**The band gaps of crystals that contain oxygen**

We calculated the band gaps of 16 crystals that contain oxygen with PBE in CP2K, and the results are listed below. Before these calculations, all structures were relaxed with PBEsol. The mean atomic mass is fixed by the formula, so it is not a calculated result like the rest. Band gaps calculated with PBE are usually smaller than measured ones.

| crystal | structure | band gap (eV) | mean atomic mass (u) |
|---|---|---|---|
| Bi2Se2O | P4/nmm | 0.731 | 118.4 |
| Ba2TaBiO6 | Pmm2 | 1.787 | 76.1 |
| BaSr2Hf3O9 | P4/mmm | 3.790 | 66.1 |
| CsW3O9 | P6/mmm | 0.000 | 63.7 |
| NaSrHfBiO6 | F-43m | 1.659 | 59.4 |
| LuYZr2O7 | Imma | 2.520 | 50.8 |
| W2MoO9 | P-3m1 | 0.376 | 50.6 |
| ZrHf2SiO8 | I-4 | 4.293 | 50.4 |
| InOF | R-3m | 1.411 | 49.9 |
| VWO4 | I-4m2 | 0.000 | 49.8 |
| LaTaGe2O8 | I-4m2 | 3.074 | 49.4 |
| La2YAlO6 | P4/mmm | 1.655 | 49.0 |
| HfTiNb2O8 | Pmmm | 0.000 | 45.0 |
| ZrNbO4 | P-4m2 | 0.000 | 41.4 |
| LiNbO3 | P2_1/c | 3.385 | 29.6 |
| NaMnO2 | P-1 | 1.621 | 27.5 |

VWO4 and LaTaGe2O8 are almost twins in mean atomic mass (49.8 u and 49.4 u) but not in band gap, where they reach 0.000 eV and 3.074 eV. For these crystals, the mean atomic mass and the band gap appear to vary independently of each other.